## Minimum optical phonon frequency and Young's modulus in a set of crystals that contain nitrogen

The table lists 9 crystals that contain nitrogen with their minimum optical phonon frequency and Young's modulus, calculated with r2SCAN in the unnamed code.

| crystal | structure | min. optical phonon at Γ (cm⁻¹) | Young's modulus (GPa) |
|---|---|---|---|
| Sn3N4 | I-43d | 82.2 | 123.8 |
| SrCu2N2 | P2/m | 71.4 | 126.8 |
| In6AsN5 | P31m | 73.5 | 127.7 |
| InBPN | P3m1 | 134.7 | 200.2 |
| TiNb3C2N2 | P-6m2 | 106.7 | 338.1 |
| Si5GeN8 | I-4 | 231.8 | 387.6 |
| B2PN | P3m1 | 286.3 | 451.9 |
| Ti3NbN4 | Cmmm | 146.5 | 474.5 |
| HfWN2 | P-6m2 | 126.1 | 513.4 |

The minimum optical phonon frequency ranges from 71.4 cm⁻¹ for SrCu2N2 to 286.3 cm⁻¹ for B2PN. A higher minimum optical phonon frequency tends to go with a higher Young's modulus in this table. The tendency does not hold for Si5GeN8 and HfWN2. Although Si5GeN8 has the higher minimum optical phonon frequency, 231.8 cm⁻¹ compared with 126.1 cm⁻¹, its Young's modulus of 387.6 GPa is lower than the 513.4 GPa of HfWN2.